Here are the surface energy and mean nearest-neighbour distance I got for 8 films that contain aluminium. All values were calculated in LAMMPS with EAM.

| crystal | crystal structure | film | surface energy (J/m²) | mean nearest-neighbour distance (Å) |
|---|---|---|---|---|
| Al4Cu3(100) | C2/m | 13.1 Å | 1.22 | 2.55 |
| TaAl2Ni(100) | I-4m2 | 3.8 Å | 1.28 | 2.63 |
| Al5Ni2(11-20) | R-3m | 7.1 Å | 1.35 | 2.51 |
| AlAg(11-20) | R-3m | 8.8 Å | 1.12 | 2.78 |
| Al5CoNi4(110) | P4/m | 18.3 Å | 2.49 | 2.44 |
| Al5Cu(100) | Cmmm | 7.9 Å | 1.02 | 2.61 |
| Al3CuAg(11-20) | P3m1 | 4.3 Å | 1.00 | 2.61 |
| Al3Ag(111) | Cu3Au type | 7.0 Å | 0.95 | 2.82 |

Al3Ag(111) had the largest mean nearest-neighbour distance in the table (2.82 Å), and Al5CoNi4(110) had the smallest mean nearest-neighbour distance (2.44 Å). The surface energy and the mean nearest-neighbour distance tended to move in opposite directions: where the surface energy was higher, the mean nearest-neighbour distance was mostly smaller. One exception was AlAg(11-20): its surface energy was higher than that of Al3CuAg(11-20) (1.12 J/m² against 1.00 J/m²), yet its mean nearest-neighbour distance was larger (2.78 Å against 2.61 Å).